**Crystals of four elements: calculated formation energy, minimum direct gap and volume per atom**

Using Quantum ESPRESSO with PBEsol, we computed the formation energy, minimum direct gap and volume per atom of 12 crystals of four elements, and the table reports the results. The column for the mean atomic mass is derived from the formula rather than from the calculations.

| crystal | structure | formation energy (eV/atom) | mean atomic mass (u) | minimum direct gap (eV) | volume per atom (Å³) |
|---|---|---|---|---|---|
| Li2VSbO6 | R-3 | −1.975 | 28 | 2.00 | 9.8 |
| Ba3Ge2B6O16 | P-1 | −2.562 | 33 | 4.43 | 11.9 |
| Al4GaIn3O12 | R3 | −2.357 | 36 | 2.73 | 9.9 |
| BaCaTi2O6 | Cmcm | −3.206 | 37 | 1.93 | 11.9 |
| KLaTi2O6 | P4/mmm | −3.172 | 37 | 2.05 | 11.8 |
| Sr2ZrTiO6 | Amm2 | −3.297 | 41 | 3.10 | 13.1 |
| ScGaIn2O6 | R3 | −2.197 | 44 | 2.56 | 11.6 |
| Y3Sc2InN6 | P2/m | −1.570 | 46 | 0.49 | 13.0 |
| KZr2BiO6 | P4/mmm | −2.586 | 53 | 2.59 | 13.9 |
| Y2CuAgCl8 | P-4 | −1.653 | 53 | 2.97 | 26.0 |
| Ba2NbGaO6 | P4/mmm | −2.726 | 53 | 1.14 | 13.1 |
| BaSrNCl | R3m | −1.480 | 69 | 1.47 | 24.5 |

A larger volume per atom is mostly accompanied by a higher mean atomic mass in this set, though not in every case. Ba3Ge2B6O16 runs against this trend. Its volume per atom is larger than that of ScGaIn2O6 (11.9 Å³ against 11.6 Å³), yet its mean atomic mass is lower (33 u against 44 u). The values of the volume per atom span a range between Li2VSbO6, at 9.8 Å³, and Y2CuAgCl8, at 26.0 Å³.